This page collects 16 point defects in crystals that contain hafnium together with their defect formation energy, maximum shift of a host atom and outward shift of the neighbours, which we calculated with PBEsol using GPAW.

```
crystal      crystal structure                                                                                        defect  defect formation energy (eV)  max. shift of a host atom (Å)  mean outward shift of neighbours (Å)
HfGeO4                    Cmmm  O vacancy (next to 1 Ge and 2 Hf), −0.8% biaxial strain in the (010) plane, cell of 23 atoms                         5.205                           0.49                                  -0.1
HfTaC2                  P4/mmm                                                           Hf-on-Ta antisite, cell of 32 atoms                        -0.720                           0.04                                   0.0
Hf3Si3P8                    C2                                                     P vacancy (site 4 of 4), cell of 27 atoms                         1.276                           0.30                                   0.1
Hf3Te2Se2S2                  –                                                           Te vacancy, sheet, cell of 26 atoms                         2.324                           0.31                                   0.3
HfSeS                        –                                                     S-on-Se antisite, sheet, cell of 36 atoms                        -0.443                           0.02                                   0.0
HfTa2Ge6                  C222                                                                  Ta vacancy, cell of 35 atoms                         2.836                           0.13                                  -0.1
Hf6Ga2Fe                 P-62m                                            Ga-on-Hf antisite (13-fold site), cell of 27 atoms                         0.462                           0.06                                   0.0
ZrHf2TeSe5                   –                                      Te-on-Se antisite (site 3 of 5), sheet, cell of 27 atoms                         0.794                           0.04                                   0.0
Hf2TiC3                  P-3m1                                                    C vacancy (next to 6 Hf), cell of 23 atoms                         1.377                           0.06                                   0.1
ZrHf                   WC type                                                           Hf-on-Zr antisite, cell of 36 atoms                         0.007                           0.01                                   0.0
ZrHfSe4                  I-4m2                                                                  Hf vacancy, cell of 29 atoms                         6.005                           0.19                                   0.0
Hf2Cu                   I4/mmm                    Hf-on-Cu antisite, −1% biaxial strain in the (001) plane, cell of 27 atoms                         2.690                           0.06                                   0.0
ZrHf2TiO8                P-42m                                                     O vacancy (3-fold site), cell of 23 atoms                         5.933                           0.13                                   0.0
HfSi2                     Cmcm                                          Si vacancy (next to 6 Hf and 2 Si), cell of 29 atoms                         1.045                           0.28                                  -0.1
HfSe2                        –                                                           Se vacancy, sheet, cell of 35 atoms                         0.969                           0.39                                   0.4
ZrHf2S6                      –                                                           Zr vacancy, sheet, cell of 35 atoms                         7.321                           0.78                                  -0.3
```

The highest defect formation energy in the table belongs to the Zr vacancy in ZrHf2S6 (7.321 eV), and the lowest to the Hf-on-Ta antisite in HfTaC2 (-0.720 eV). On the whole, the defect formation energy follows the maximum shift of a host atom: where the maximum shift of a host atom is larger, the defect formation energy tends to be higher too. The tendency does not hold for the Se vacancy in HfSe2 and the Ta vacancy in HfTa2Ge6. Although the maximum shift of a host atom of the Se vacancy in HfSe2 is larger (0.39 Å against 0.13 Å), its defect formation energy is lower than that of the Ta vacancy in HfTa2Ge6 (0.969 eV against 2.836 eV). The Te vacancy in Hf3Te2Se2S2 and the O vacancy in ZrHf2TiO8 also go against the tendency. The maximum shift of a host atom of the Te vacancy in Hf3Te2Se2S2 is larger at 0.31 Å, compared with 0.13 Å for the O vacancy in ZrHf2TiO8, but its defect formation energy is lower, 2.324 eV against 5.933 eV. The 5 crystals that contain zirconium have a mean defect formation energy of 4.012 eV, while the others average 1.547 eV.